The table below lists the change in volume per atom and distance to the site's neighbours of 7 magnesium-doped crystals, all calculated with EAM in LAMMPS.

| crystal | crystal structure | defect | change in volume (%) | mean distance to neighbours (Å) |
|---|---|---|---|---|
| Ti | hcp | Mg-doped, cell of 36 atoms | 0.8 | 2.9770 |
| Au | fcc | Mg-doped, cell of 27 atoms | 0.6 | 2.9337 |
| Ta | bcc | Mg-doped, cell of 32 atoms | 0.6 | 2.9295 |
| Ag | fcc | Mg-doped, cell of 27 atoms | 0.9 | 2.9260 |
| Al | hcp | Mg-doped, cell of 48 atoms | 0.4 | 2.9138 |
| TiTaMo2 | Heusler | Mg-doped, cell of 32 atoms | 0.7 | 2.8167 |
| TiTaMo6 | P4/mmm | Mg-doped, cell of 32 atoms | 0.8 | 2.7967 |

In this table the distance to the site's neighbours and the change in volume per atom show no clear relation to each other. Averaged over the 3 crystals that contain titanium, the change in volume per atom is 0.8 %. For the remaining crystals the average is 0.6 %. Of the crystals in the table, Mg-doped Ag has the largest change in volume per atom, 0.9 %, and Mg-doped Al has the smallest, 0.4 %. Mg-doped Ta (2.9295 Å) and Mg-doped Ag (2.9260 Å) are close in distance to the site's neighbours, yet they stand well apart in change in volume per atom, at 0.6 % and 0.9 %.